Crystals of space group R-3m: lattice parameter a, density and c-axis Drude plasma energy

The table lists the lattice parameter a, density and c-axis Drude plasma energy of 14 crystals of space group R-3m, calculated with PBE in Quantum ESPRESSO.

| crystal | a (Å) | density (g/cm³) | c-axis Drude plasma energy (eV) |
|---|---|---|---|
| Al3Cu | 2.83 | 3.96 | 9.741 |
| NiPd | 2.69 | 10.27 | 6.585 |
| Hf2CN | 3.25 | 13.06 | 6.566 |
| Zr2CN | 3.29 | 6.87 | 6.263 |
| CoPd | 2.69 | 10.22 | 6.197 |
| ZrNbC2 | 3.24 | 7.16 | 5.767 |
| FePd | 2.73 | 9.63 | 5.600 |
| Al2AsP | 3.64 | 3.79 | 5.181 |
| Ti2N | 3.02 | 4.83 | 4.690 |
| Al2PN | 3.17 | 3.40 | 4.578 |
| ZrHfC2 | 3.31 | 9.51 | 3.334 |
| Sr2N | 3.85 | 3.51 | 1.061 |
| Ca2N | 3.60 | 2.17 | 0.923 |
| Ba2N | 4.04 | 4.47 | 0.793 |

The c-axis Drude plasma energy is highest for Al3Cu, at 9.741 eV, and lowest for Ba2N, at 0.793 eV. There is a tendency for the c-axis Drude plasma energy to be lower when the lattice parameter a is larger.

Hf2CN and FePd run counter to this tendency. The lattice parameter a of Hf2CN (3.25 Å) exceeds that of FePd (2.73 Å), whereas the c-axis Drude plasma energy of Hf2CN (6.566 eV) is higher than that of FePd (5.600 eV). The series Ca2N 0.923 eV, Sr2N 1.061 eV, Ba2N 0.793 eV changes only one element down a group. The c-axis Drude plasma energy rises at some steps and falls at others.